I used VASP 6.6.1 with LAK to calculate the ionisation energy and minimum direct gap of 8 films that contain silicon, and the table lists the results. The structures used here had previously been relaxed with PBEsol.

<table>
<tr><th>crystal</th><th>crystal structure</th><th>film</th><th>ionisation energy (eV)</th><th>minimum direct gap (eV)</th></tr>
<tr><td>Si5Ge2C3(100)</td><td>C2</td><td>15.3 Å</td><td>4.833</td><td>0.7</td></tr>
<tr><td>SiGe5(100)</td><td>Imm2</td><td>8.0 Å, H-capped</td><td>4.698</td><td>1.7</td></tr>
<tr><td>BeSiP2(11-20)</td><td>–</td><td>11 Å, P at the surface</td><td>5.597</td><td>1.3</td></tr>
<tr><td>Si2N2O(110)</td><td>–</td><td>9 Å, N at the surface</td><td>6.978</td><td>4.5</td></tr>
<tr><td>Si4PN3O2(110)</td><td>–</td><td>9 Å, P at the surface</td><td>6.089</td><td>2.5</td></tr>
<tr><td>SiGe(110)</td><td>zinc blende</td><td>17.7 Å, H-capped</td><td>4.679</td><td>1.4</td></tr>
<tr><td>SiO2(0001)</td><td>P3_121</td><td>9.1 Å</td><td>8.761</td><td>4.3</td></tr>
<tr><td>Si4SbN3O2(110)</td><td>–</td><td>9 Å, Sb at the surface</td><td>5.015</td><td>2.0</td></tr>
</table>

The ionisation energy ranges from 4.679 eV for SiGe(110) to 8.761 eV for SiO2(0001). Crystals with a larger minimum direct gap mostly have a higher ionisation energy as well. Compared with BeSiP2(11-20), SiGe5(100) has a larger minimum direct gap, 1.7 eV against 1.3 eV. Its ionisation energy, however, is lower: 4.698 eV for SiGe5(100) and 5.597 eV for BeSiP2(11-20). SiGe(110) and Si5Ge2C3(100) also depart from the tendency. Although the minimum direct gap of SiGe(110) is larger, at 1.4 eV compared with 0.7 eV for Si5Ge2C3(100), its ionisation energy (4.679 eV) is lower than that of Si5Ge2C3(100) (4.833 eV). Taking the 4 crystals that contain oxygen as a group, I obtain a mean ionisation energy of 6.711 eV, against 4.952 eV for all other entries.